Computed change in volume per atom, maximum atomic spin moment, gap between filled and empty levels and distance to the site's neighbours for point defects in crystals that contain oxygen

We report the calculated change in volume per atom, maximum atomic spin moment, gap between filled and empty levels and distance to the site's neighbours of 7 point defects in crystals that contain oxygen. All values come from r2SCAN runs in the unnamed code.

```
crystal,crystal structure,defect,change in volume (%),max. spin moment of an atom (μB),gap between filled and empty levels (eV),mean distance to neighbours (Å)
SrNi4O8,R-3m,"Pd-doped, cell of 26 atoms",0.7,0.9,0.000,1.977
LiNbO3,R3c,"Pd-doped, cell of 70 atoms",1.4,0.8,0.000,2.312
Ba3ZnN2O,P4/mmm,"Ge-doped, cell of 28 atoms",5.1,0.2,0.000,2.204
CsPH2O4,P2_1,25% Sn,8.1,0.2,0.015,1.948
MgMoO4,C2/m,"Ta-doped, cell of 24 atoms",1.0,0.4,0.215,1.847
WSnO5,Cm,"In-doped, cell of 42 atoms",0.3,0.8,0.503,2.161
Y2TaNbO8,C2,"P-doped, cell of 24 atoms",7.1,0.4,0.936,2.417
```

Knowing the maximum atomic spin moment of a crystal in this table says little about its gap between filled and empty levels.